Densities of states near the Fermi level of crystals that contain gold

The densities of states near the Fermi level of 13 crystals that contain gold were calculated with PBE in VASP 6.6.1, and the results are collected in the following table. Prior to these calculations, all structures were relaxed with LDA. No calculation is needed for the mean atomic mass, which follows from the composition given by the formula.

| crystal | structure | DOS within 0.2 eV of the Fermi level (states/eV per atom) | mean atomic mass (u) |
|---|---|---|---|
| AgAu2Sn | P-6m2 | 0.443 | 155.13 |
| La2Fe3AuSi4 | P-4m2 | 0.696 | 75.47 |
| La2Co3AuSi4 | P-4m2 | 0.650 | 76.39 |
| Li2Au | I4/mcm | 0.293 | 70.28 |
| La2Ti3AuSi4 | P-4m2 | 0.866 | 73.07 |
| Au3Sn | P-6m2 | 0.314 | 177.41 |
| Al3CoAu | P3m1 | 0.230 | 67.37 |
| AuPb2 | I4/mcm | 0.361 | 203.79 |
| Au2PtIr | P-6m2 | 1.242 | 195.31 |
| Cd2Au | I4/mcm | 0.340 | 140.60 |
| AuSn | NiAs type | 0.315 | 157.84 |
| La2Mn3AuSi4 | P-4m2 | 0.697 | 75.19 |
| Na2Au | I4/mcm | 0.290 | 80.98 |

Within this set, the mean atomic mass gives no useful indication of the density of states near the Fermi level. The density of states near the Fermi level ranges from 0.230 states/eV per atom for Al3CoAu to 1.242 states/eV per atom for Au2PtIr.